Listed are 10 films with (100) faces and their surface energy and mean nearest-neighbour distance. The calculations used MACE-MPA-0 and were carried out in MACE 0.3.16.

```
crystal        crystal structure    film  surface energy (J/m²)  mean nearest-neighbour distance (Å)
GeO2(100)                 rutile  11.0 Å                   0.90                                 1.88
Ni2CuSn(100)                Ama2   8.5 Å                   1.19                                 2.56
MgSc2Ga2(100)             P4/mbm   3.6 Å                   1.32                                 2.78
NiGe(100)                   Pnma   5.4 Å                   1.41                                 2.36
PtIrO4(100)              P-42_1m   9.1 Å                   1.41                                 1.97
CoPtW2P2(100)             Pmn2_1   7.9 Å                   1.60                                 2.31
Pd2Rh(100)                  C2/m  13.5 Å                   1.69                                 2.74
CoRh(100)                   C2/m   8.3 Å                   1.98                                 2.52
Ni3Mo(100)                  Pmmn   4.2 Å                   2.04                                 2.49
CoP(100)                    Pnma  10.0 Å                   2.07                                 2.20
```

The surface energy and the mean nearest-neighbour distance show no clear relation in this table.